## A table of crystals of three elements with their density, bulk modulus and Poisson's ratio

Calculations with SevenNet-0 in SevenNet supply the density, bulk modulus and Poisson's ratio of 9 crystals of three elements, and these values make up the table below. The mean atomic mass requires no calculation of the kind described above, since it is fixed by the formula.

| crystal | density (g/cm³) | mean atomic mass (u) | bulk modulus (GPa) | Poisson's ratio |
|---|---|---|---|---|
| In2Pd3Bi2 (C2/m) | 10.15 | 138.12 | 79.21 | 0.41 |
| HfRhSi (P-62m) | 10.78 | 103.16 | 180.60 | 0.39 |
| Ga3InSb4 (Pm-3m) | 6.56 | 101.38 | 46.63 | 0.32 |
| Zr2NO (R-3m) | 7.19 | 53.11 | 202.57 | 0.39 |
| MgZn4O5 (Cm) | 4.90 | 36.58 | 126.01 | 0.36 |
| NbSiC2 (P6_3mc) | 4.88 | 36.25 | 194.50 | 0.34 |
| Mg5Cd2O7 (C2/m) | 4.99 | 32.74 | 143.02 | 0.30 |
| HfSi5C6 (P3m1) | 4.79 | 32.58 | 206.72 | 0.33 |
| Li7AgO4 (Cm) | 3.15 | 18.37 | 64.66 | 0.26 |

A general tendency may be observed here: the higher the Poisson's ratio, the higher, as a rule, the mean atomic mass. One exception is MgZn4O5. Its Poisson's ratio of 0.36 exceeds the 0.32 of Ga3InSb4, while its mean atomic mass, at 36.58 u, is lower than that of Ga3InSb4, at 101.38 u.